## Maximum atomic spin moments of crystals of four elements

For this part of the report, 8 crystals of four elements were calculated with r2SCAN in the unnamed plane-wave code, and their maximum atomic spin moments are given in the table. For the geometry, structures that had previously been relaxed with PBE were used. The mean atomic mass followed from the formula and was therefore not one of the calculated results. These calculations did not show whether all of these crystals can actually be made, and some of them exist only on paper.

| crystal | structure | mean atomic mass (u) | max. spin moment of an atom (μB) |
|---|---|---|---|
| Fe3NiSb3As5 | Pm | 81 | 1.396 |
| ScTaFeCo | P4mm | 85 | 1.248 |
| ZrTaAl4Co6 | Pmm2 | 61 | 0.916 |
| Cs2ZnMoF6 | Fm-3m | 54 | 1.125 |
| HfFe5Ge2Sn2 | Cm | 84 | 2.783 |
| InCo4Ni2Sb | R-3m | 74 | 1.642 |
| Ca4Mn2Ga2O11 | P4/mmm | 31 | 2.382 |
| SrNd4PbO8 | Amm2 | 71 | 2.903 |

SrNd4PbO8 came out with the largest maximum atomic spin moment, 2.903 μB, and ZrTaAl4Co6 with the smallest maximum atomic spin moment, 0.916 μB. No clear relation between maximum atomic spin moment and mean atomic mass could be seen in this table. For the 3 crystals that contain cobalt, the mean maximum atomic spin moment came to 1.269 μB, compared with 2.118 μB for all the others.